The following table collects the elastic constant C33 and Debye temperature for 13 crystals that contain nickel. Every entry comes from a calculation with PET-OMat-S in UPET.

| crystal | structure | C33 (GPa) | elastic Debye temperature (K) |
|---|---|---|---|
| NiRhBiAs | P3m1 | 139 | 188.9 |
| Zn2NiAuGe2 | R3m | 123 | 191.6 |
| NiPtSi | I-4m2 | 220 | 265.9 |
| InNi2Cu | P-6m2 | 217 | 306.8 |
| Lu2NiSi3 | P-6m2 | 113 | 307.5 |
| Al2Ni2PtRu | P4mm | 196 | 363.1 |
| CoNiCuPt | P4mm | 214 | 372.6 |
| NiRh5 | P-6m2 | 375 | 375.3 |
| TaNi3 | I4/mmm | 311 | 395.6 |
| TaNi6W | P-6m2 | 390 | 400.8 |
| CoNi2Pd | I-4m2 | 245 | 416.4 |
| Fe2Ni2Ru | I4mm | 224 | 434.3 |
| Co2Ni2Pd | R-3m | 335 | 443.0 |

The highest elastic constant C33 in the table belongs to TaNi6W (390 GPa). The lowest belongs to Lu2NiSi3 (113 GPa). As a rule, Debye temperature and elastic constant C33 move together in this table. A higher Debye temperature tends to come with a higher elastic constant C33, though not in every case. An exception appears with Fe2Ni2Ru and NiRh5. Although Fe2Ni2Ru has the higher Debye temperature (434.3 K against 375.3 K), its elastic constant C33 of 224 GPa is lower than the 375 GPa of NiRh5. Likewise, compare Al2Ni2PtRu with NiPtSi. Although Al2Ni2PtRu has the higher Debye temperature of the two (363.1 K against 265.9 K), its elastic constant C33 is lower (196 GPa against 220 GPa). CoNiCuPt and NiRh5 are close in Debye temperature (372.6 K and 375.3 K) and still differ clearly in elastic constant C33 (214 GPa and 375 GPa). Calculations like these do not show whether all of these crystals can be made, and some of them exist only on paper.